**Minimum direct gap, effective electron mass and effective hole mass for crystals that contain cadmium**

This section collects minimum direct gap, effective electron mass and effective hole mass for 9 crystals that contain cadmium. All values are my own PBEsol results from VASP.

| crystal | minimum direct gap (eV) | electron mass (mₑ) | hole mass (mₑ) |
|---|---|---|---|
| Cd4Te3Se (R3m) | 0.302 | 0.045 | 0.11 |
| In2CdTe4 (I-4) | 0.781 | 0.083 | 0.16 |
| CdSb2 (Pna2_1) | 0.608 | 0.106 | 0.33 |
| ZnBeCd2Se4 (Pmm2) | 1.084 | 0.108 | 0.23 |
| Zn3Cd3SeS5 (Cm) | 1.242 | 0.129 | 0.33 |
| Mg2Cd2HgS5 (R3m) | 0.872 | 0.134 | 0.34 |
| Mg3Cd3SeS5 (Cm) | 1.814 | 0.182 | 0.47 |
| Li2CdSnS4 (Pmn2_1) | 1.947 | 0.256 | 0.74 |
| Ba2CdO3 (Pnma) | 2.114 | 0.362 | 1.82 |

The effective electron mass is largest for Ba2CdO3 and smallest for Cd4Te3Se. I see a general tendency for effective hole mass and effective electron mass to increase together. The tendency does not hold for CdSb2 and ZnBeCd2Se4. Although CdSb2 has the larger effective hole mass, 0.33 mₑ compared with 0.23 mₑ, its effective electron mass of 0.106 mₑ is smaller than the 0.108 mₑ of ZnBeCd2Se4.